For 11 films with (110) faces, work function, surface energy and mean nearest-neighbour distance were calculated with PBEsol using VASP 6.6.1. The results are listed below.

```
crystal        crystal structure    film  work function (eV)  surface energy (J/m²)  mean nearest-neighbour distance (Å)
VFe(110)               CsCl type   6.0 Å               4.649                  2.689                                2.388
CoPt(110)                 P4/mmm   9.4 Å               5.226                  2.587                                2.568
TiAlNi2(110)             Heusler   4.1 Å               4.359                  2.063                                2.381
AlNi(110)              CsCl type  12.1 Å               4.846                  1.798                                2.448
TiAlCoNi(110)               P4mm   8.3 Å               4.428                  1.789                                2.423
LaIrP(110)                I4_1md   7.3 Å               3.496                  1.253                                2.524
TiPdSi2(110)              Pmc2_1   8.8 Å               4.543                  1.233                                2.454
LuAu(110)              CsCl type  14.8 Å               3.620                  1.194                                2.937
Au(110)                      bcc  11.5 Å               5.185                  1.046                                2.806
AuSn(110)              CsCl type  14.8 Å               4.386                  0.500                                2.953
Eu2TeS(110)               P4/mmm   9.1 Å               3.004                  0.386                                2.936
```

Of all entries, VFe(110) shows the highest surface energy and Eu2TeS(110) the lowest: 2.689 J/m² against 0.386 J/m². Crystals with a higher surface energy mostly have a smaller mean nearest-neighbour distance.

An exception: CoPt(110) has a surface energy of 2.587 J/m² against 1.789 J/m² for TiAlCoNi(110), so the higher value, but a mean nearest-neighbour distance of 2.568 Å against 2.423 Å, which is larger. Mean surface energy is 0.913 J/m² for the 3 crystals that contain gold and 1.725 J/m² for the rest.